**Table of sheets that contain germanium with minimum direct gap, electron affinity and ionisation energy**

The table lists the minimum direct gap, electron affinity and ionisation energy of 9 sheets that contain germanium. All values were calculated with LDA in SIESTA 5.4.2. The structures used here come from an earlier relaxation with rev-vdW-DF2.

| crystal | form | minimum direct gap (eV) | electron affinity (eV) | ionisation energy (eV) |
|---|---|---|---|---|
| GeSiO3 | single layer | 4.73 | 1.74 | 6.0 |
| GeS | 2 layers | 1.40 | 3.70 | 5.1 |
| GeSe | single layer | 1.13 | 3.66 | 4.8 |
| GeSnPI | single layer | 1.06 | 4.44 | 5.5 |
| Sc2Ge2S5 | 2 layers | 0.95 | 5.14 | 6.1 |
| Sc2Ge2Se5 | 2 layers | 0.90 | 5.18 | 6.1 |
| GeBi2Te4 | 2 layers | 0.64 | 4.39 | 5.0 |
| GeBiSbTe4 | 2 layers | 0.52 | 4.44 | 4.9 |
| GeSnSb4Te8 | 2 layers | 0.38 | 4.48 | 4.9 |

GeSiO3 has the largest minimum direct gap, with 4.73 eV. GeSnSb4Te8 has the smallest, with 0.38 eV. Compare the minimum direct gap with the electron affinity. Where the minimum direct gap is larger, the electron affinity tends to be smaller. Compare Sc2Ge2S5 with GeBiSbTe4. Sc2Ge2S5 has a minimum direct gap of 0.95 eV, GeBiSbTe4 one of 0.52 eV. Still, Sc2Ge2S5 has a larger electron affinity, with 5.14 eV against 4.44 eV. 3 crystals in the table contain tellurium. Their mean minimum direct gap is 0.51 eV. The mean for the others is 1.70 eV.